# Work function and density of states near the Fermi level computed for a set of films with (001) faces

Using revPBE in VASP, we computed the work function and density of states near the Fermi level of 12 films with (001) faces. The table summarizes these results. All structures had been relaxed with PBEsol before these calculations.

| crystal | crystal structure | film | work function (eV) | DOS within 0.2 eV of the Fermi level (states/eV per atom) |
|---|---|---|---|---|
| IrO2(001) | Pa-3 | 7.3 Å | 5.3 | 0.72 |
| NiB(001) | – | 9 Å, B at the surface | 5.1 | 0.29 |
| Ni3B2C(001) | – | 9 Å, C at the surface | 5.1 | 0.51 |
| CoPtSiGe(001) | P2_1 | 16.5 Å | 4.9 | 0.39 |
| Ni3B2P(001) | – | 9 Å, P at the surface | 4.6 | 0.31 |
| TiSi2(001) | Cmcm | 8.9 Å | 4.4 | 0.35 |
| Cu(001) | fcc | 7.1 Å | 4.3 | 0.32 |
| NiSi(001) | Pnma | 8.3 Å | 4.3 | 0.48 |
| NiGe(001) | Pnma | 11.5 Å | 4.2 | 0.46 |
| AlNi3B2(001) | – | 9 Å, Al at the surface | 4.0 | 0.43 |
| Mg2Hg3Pb(001) | – | 14 Å, Pb at the surface | 3.5 | 0.34 |
| ZrN(001) | rock salt | 4.6 Å | 2.4 | 0.45 |

IrO2(001) has the largest work function in the table, at 5.3 eV. ZrN(001) has the smallest, at 2.4 eV. In this set, the work function does not follow the density of states near the Fermi level in any clear way.